### Mean nearest-neighbour distance, estimated Vickers hardness and transverse speed of sound, calculated for crystals of space group R3m that contain arsenic

For 7 crystals of space group R3m that contain arsenic, mean nearest-neighbour distance, estimated Vickers hardness and transverse speed of sound were calculated with PBEsol in VASP, and the table gives the results.

| crystal | mean nearest-neighbour distance (Å) | estimated Vickers hardness (GPa) | transverse speed of sound (km/s) |
|---|---|---|---|
| AlIn3SbAs3 | 2.571 | 4 | 2.16 |
| GaInAsP | 2.469 | 6 | 2.70 |
| Al4As3P | 2.423 | 6 | 3.47 |
| Ga3AlAs4 | 2.452 | 6 | 2.94 |
| Al2AsP | 2.393 | 6 | 3.72 |
| Al5As2P3 | 2.386 | 7 | 3.84 |
| InBAsP | 2.141 | 7 | 3.01 |

Mean nearest-neighbour distance ranges from 2.141 Å for InBAsP to 2.571 Å for AlIn3SbAs3. Where the estimated Vickers hardness is higher, the mean nearest-neighbour distance is mostly smaller.